## Surface energy, mean nearest-neighbour distance and work function of films with (001) faces

This table covers 8 films with (001) faces. Its columns give the surface energy, mean nearest-neighbour distance and work function. The numbers come from LDA calculations run in VASP.

```
crystal       crystal structure    film  surface energy (J/m²)  mean nearest-neighbour distance (Å)  work function (eV)
Co2C(001)                  Pnnm   5.7 Å                   3.43                                1.820               5.468
VNi2(001)                  Immm   7.4 Å                   3.28                                2.432               5.270
PdAs2(001)                 C2/c   8.0 Å                   1.41                                2.426               4.949
Cu(001)                     fcc  10.7 Å                   1.96                                2.466               4.845
ScZr2C3(001)             I4/mmm  20.8 Å                   2.01                                2.286               4.643
MgAg2(001)                 Immm  13.3 Å                   1.42                                2.787               4.555
WMo2Si6(001)               C222  19.6 Å                   2.27                                2.509               4.449
W(001)                      bcc  14.1 Å                   4.37                                2.672               4.405
```

Let us start with the surface energy. W(001) has the highest surface energy in the table, at 4.37 J/m². PdAs2(001) has the lowest, at 1.41 J/m². The surface energy and the mean nearest-neighbour distance do not follow each other in any clear way. Knowing one does not tell you the other in this table.